Work function and surface energy in films with (010) faces that contain ruthenium, computed values

The table lists work function and surface energy for 16 films with (010) faces that contain ruthenium, all calculated at the PBE level with VASP 6.6.1.

| crystal | crystal structure | film | work function (eV) | surface energy (J/m²) |
|---|---|---|---|---|
| TiRuO4(010) | Cmmm | 13.3 Å | 5.9 | 0.5 |
| RbRu2Ge2(010) | Fddd | 8.0 Å | 3.5 | 1.1 |
| LuRuB4(010) | Pbam | 17.1 Å | 4.5 | 2.9 |
| Ni3RuN(010) | C2/m | 11.8 Å | 4.9 | 2.2 |
| TaNb3Ru4(010) | Cmmm | 12.0 Å | 4.4 | 2.8 |
| NiPtRu2(010) | C2/m | 6.7 Å | 4.7 | 2.4 |
| Al6CoNi3Ru2(010) | Cmmm | 6.2 Å | 4.8 | 1.8 |
| PtRu2(010) | Immm | 9.6 Å | 5.0 | 2.8 |
| NiRuSi2(010) | Pmn2_1 | 10.9 Å | 4.6 | 2.7 |
| Ru2AsP(010) | Pmc2_1 | 12.9 Å | 4.2 | 1.9 |
| Na2CoRuO4(010) | C2/m | 7.6 Å | 3.4 | 1.0 |
| Zr3RuW2Si3(010) | Amm2 | 18.3 Å | 3.9 | 2.6 |
| Co5NiRu(010) | Cm | 5.1 Å | 4.4 | 2.4 |
| RuAs4(010) | P2_1/c | 7.6 Å | 4.7 | 1.1 |
| Zr3Ru2WSi3(010) | Amm2 | 5.9 Å | 3.9 | 2.5 |
| RhRu3(010) | Pmmn | 4.3 Å | 5.1 | 2.4 |

Of all entries, LuRuB4(010) has the highest surface energy (2.9 J/m²) and TiRuO4(010) the lowest (0.5 J/m²). No clear relation between work function and surface energy shows up in this table.